In this example, GPAW and PBEsol were used to calculate the volume per atom and density for 21 crystals that contain carbon, and the results are collected in the table below. The mean atomic mass in the table is not a calculated result. It follows directly from the chemical formula.

```
crystal     structure  volume per atom (Å³)  mean atomic mass (u)  density (g/cm³)
LaScB6C6          R3m                   9.4                 22.91              4.0
RbNaCO3          P3m1                  15.8                 28.08              3.0
Si5GeC2         I-42m                  14.8                 29.63              3.3
TaNbSi3C5        P3m1                  11.8                 41.82              5.9
Mn3GeC          Pm-3m                  10.6                 49.89              7.8
Ti4ZnSnC2       P-6m2                  14.0                 49.95              5.9
Si6GeSn3C2         Cm                  18.5                 51.77              4.7
Zr5VC4          P-3m1                  14.5                 55.51              6.3
ZrSnC2          P-4m2                  16.1                 58.49              6.0
Nb2C            P-31m                  13.7                 65.94              8.0
TiTaAlC         P-3m1                  13.9                 66.95              8.0
Ge11C              Cm                  20.9                 67.58              5.4
ZrTiW2C4         C2/m                  10.7                 69.35             10.8
ZrHfC2          Fd-3m                  12.5                 73.43              9.8
ZrTaC2            P-6                  13.1                 74.05              9.4
MgPbSeC           R3m                  22.6                 80.62              5.9
NbPbC2          P-3m1                  16.3                 81.03              8.2
ZrHf2C2N         P3m1                  12.2                 81.04             11.1
Hf2Ga6C         Fm-3m                  16.1                 87.48              9.0
Ag6SeC          P-6m2                  17.0                 92.28              9.0
Ta2C        CdI2 type                  13.6                124.64             15.2
```

Looking down the column, Ta2C has the highest density in the table (15.2 g/cm³), while RbNaCO3 has the lowest (3.0 g/cm³). As a general pattern, the density tends to be higher where the mean atomic mass is higher. Some crystals may not follow it. Exceptions do occur, such as Ge11C compared with Mn3GeC. With 67.58 u against 49.89 u, Ge11C has the higher mean atomic mass, but its density (5.4 g/cm³) is lower than that of Mn3GeC (7.8 g/cm³). Since density is mean atomic mass divided by volume per atom, heavier atoms can be outweighed by a larger volume. That is what happens for Ge11C: its volume per atom is 20.9 Å³, against 10.6 Å³ for Mn3GeC, so it ends up less dense despite its heavier atoms. Here is another way to group the data. Taking only the 3 crystals that contain silicon, the mean density is 4.6 g/cm³. All the others give 7.9 g/cm³.